I calculated the electron affinity and mean nearest-neighbour distance of 16 films with (010) faces with PBE, using GPAW 26.7.0, and the values are collected below.

| crystal | crystal structure | film | electron affinity (eV) | mean nearest-neighbour distance (Å) |
|---|---|---|---|---|
| Al3BP4(010) | Cm | 3.7 Å | 3.983 | 2.1070 |
| Ge2TeS(010) | Cm | 4.0 Å | 3.947 | 2.5302 |
| AlAgTeSe(010) | Cc | 8.8 Å | 3.784 | 2.5358 |
| SnSiO4(010) | Cmmm | 9.8 Å | 5.741 | 1.8676 |
| Cd4SeS3(010) | Cm | 8.5 Å | 4.283 | 2.5173 |
| LiBC5(010) | Amm2 | 7.6 Å | 4.667 | 1.4989 |
| GeSe2(010) | Fdd2 | 10.1 Å | 4.777 | 2.4048 |
| Ba6SiGeI4(010) | Fdd2 | 3.6 Å | 2.077 | 3.2660 |
| BeCd2Se2S(010) | Imm2 | 6.1 Å | 3.827 | 2.3633 |
| BiSeI(010) | Pnma | 6.3 Å | 4.077 | 2.8171 |
| ZrGeO4(010) | P2_1/m | 5.6 Å | 3.563 | 1.8413 |
| Zn2BeTeS2(010) | Imm2 | 7.8 Å | 3.331 | 2.2827 |
| BaSeS(010) | Cc | 7.4 Å | 2.725 | 2.5820 |
| AlGa2SbAs2(010) | Imm2 | 12.5 Å | 4.069 | 2.5205 |
| RbAuBr3(010) | C2/m | 7.5 Å | 5.280 | 2.6784 |
| KYC4(010) | C2/m | 3.9 Å | 2.827 | 1.7400 |

The largest mean nearest-neighbour distance I found is that of Ba6SiGeI4(010) (3.2660 Å). The smallest mean nearest-neighbour distance is that of LiBC5(010) (1.4989 Å). In this table I see no clear relation between the mean nearest-neighbour distance and the electron affinity. SnSiO4(010) and ZrGeO4(010) have nearly the same mean nearest-neighbour distance (1.8676 Å and 1.8413 Å) but clearly different electron affinities (5.741 eV and 3.563 eV).